Below are 10 crystals that contain indium with their density of states near the Fermi level, formation energy, density and volume per atom. All values come from PBEsol calculations run in GPAW.

| crystal | structure | DOS within 0.2 eV of the Fermi level (states/eV per atom) | formation energy (eV/atom) | density (g/cm³) | volume per atom (Å³) |
|---|---|---|---|---|---|
| YIn3Si2 | P6/mmm | 0.57 | 0.1356 | 5.94 | 22.8 |
| In2SbP | P4/mmm | 0.57 | 0.0770 | 6.61 | 24.0 |
| LuMgIn3Tl3 | P-4m2 | 0.51 | −0.1323 | 9.84 | 24.4 |
| ZrHfIn2 | P2_1/m | 0.65 | −0.1724 | 9.37 | 22.1 |
| GaInTe2 | P4/mmm | 0.43 | −0.2449 | 6.80 | 26.8 |
| Li3In | I4/mmm | 0.38 | −0.2507 | 3.12 | 18.0 |
| GaIn2Se3 | P-3m1 | 0.39 | −0.4291 | 6.44 | 23.0 |
| InSe | rock salt | 0.47 | −0.4355 | 6.61 | 24.4 |
| InPbS2 | P4/mmm | 0.29 | −0.4781 | 6.72 | 23.9 |
| InCuO2 | P3m1 | 0.43 | −0.8750 | 6.40 | 13.6 |

Of all entries, ZrHfIn2 reaches the highest density of states near the Fermi level with 0.65 states/eV per atom, while InPbS2 stays at 0.29 states/eV per atom, the lowest value listed. The density of states near the Fermi level mostly follows the formation energy. A crystal whose formation energy is higher usually also has a higher density of states near the Fermi level. Li3In goes against this tendency. Its formation energy is higher than that of InCuO2 (−0.2507 eV/atom against −0.8750 eV/atom), yet its density of states near the Fermi level is lower (0.38 states/eV per atom against 0.43 states/eV per atom).